The table below lists maximum atomic spin moment and maximum gap near the Fermi level for 6 germanium vacancies, all calculated with LDA in VASP 6.6.1. The structures used here had already been relaxed with PBE.

| crystal | crystal structure | defect | max. spin moment of an atom (μB) | max. gap near the Fermi level (eV) |
|---|---|---|---|---|
| ZnCdGe2O6 | R3 | Ge vacancy (site 1 of 2), cell of 39 atoms | 0.426 | 1.302 |
| Mg2SiGeO6 | R3 | Ge vacancy, cell of 39 atoms | 0.452 | 3.641 |
| HfSiGe2O8 | P2 | Ge vacancy (site 1 of 2), cell of 23 atoms | 0.484 | 3.236 |
| Ge5SnN8 | Pm | Ge vacancy (site 1 of 5), cell of 27 atoms | 0.668 | 0.705 |
| GeSnO4 | Pmn2_1 | Ge vacancy, cell of 23 atoms | 0.605 | 1.043 |
| ZrHfGe2O8 | I-4 | Ge vacancy (site 2 of 2), cell of 23 atoms | 0.569 | 3.204 |

The maximum atomic spin moment runs from 0.426 μB for the Ge vacancy in ZnCdGe2O6 up to 0.668 μB for the Ge vacancy in Ge5SnN8. For most of these crystals, a larger maximum gap near the Fermi level goes along with a smaller maximum atomic spin moment. Look at the Ge vacancy in HfSiGe2O8 and the Ge vacancy in ZnCdGe2O6 to see that the rule is not strict: the Ge vacancy in HfSiGe2O8 has a larger maximum gap near the Fermi level (3.236 eV against 1.302 eV), but a larger maximum atomic spin moment (0.484 μB against 0.426 μB).